### Computed surface energy and mean nearest-neighbour distance for a set of films with (10-10) faces that contain nitrogen

The surface energy and mean nearest-neighbour distance in this table belong to 16 films with (10-10) faces that contain nitrogen and result from calculations with PET-OMat-S in UPET 0.3.1.

| crystal | crystal structure | film | surface energy (J/m²) | mean nearest-neighbour distance (Å) |
|---|---|---|---|---|
| AcN(10-10) | wurtzite | 11.0 Å | 0.612 | 2.4337 |
| InN(10-10) | wurtzite | 9.3 Å | 1.182 | 2.1200 |
| TiNbN2(10-10) | P-3m1 | 5.0 Å | 1.474 | 2.0697 |
| HfTiN2(10-10) | P-3m1 | 10.5 Å | 1.547 | 2.1480 |
| Ga5InN6(10-10) | P31m | 14.6 Å | 1.558 | 1.9513 |
| AlGa5N6(10-10) | P31m | 14.4 Å | 1.683 | 1.9140 |
| CrMoN2(10-10) | P6_3/mmc | 9.6 Å | 1.760 | 2.0296 |
| Zr2AlN(10-10) | P6_3/mmc | 5.6 Å | 1.805 | 2.3432 |
| ZrHf2Ta3N6(10-10) | P-62m | 9.2 Å | 2.122 | 2.1380 |
| AlN(10-10) | wurtzite | 8.1 Å | 2.139 | 1.8310 |
| Zr2NbN3(10-10) | P-3m1 | 11.0 Å | 2.157 | 2.1643 |
| Nb2CN(10-10) | R-3m | 3.6 Å | 2.210 | 2.0809 |
| Zr3C2N(10-10) | P6_322 | 4.9 Å | 2.362 | 2.1440 |
| Ti4Al2CN(10-10) | P-3m1 | 10.4 Å | 2.417 | 2.2453 |
| Al2InN3(10-10) | P-3m1 | 5.2 Å | 2.514 | 1.8936 |
| Sc2InN3(10-10) | P-3m1 | 8.5 Å | 2.571 | 2.1009 |

Of all entries, Sc2InN3(10-10) shows the highest surface energy (2.571 J/m²) and AcN(10-10) the lowest (0.612 J/m²). In this table the surface energy does not follow the mean nearest-neighbour distance in any clear way. InN(10-10) and Zr3C2N(10-10) have nearly the same mean nearest-neighbour distance (2.1200 Å and 2.1440 Å) but clearly different surface energies: 1.182 J/m² and 2.362 J/m².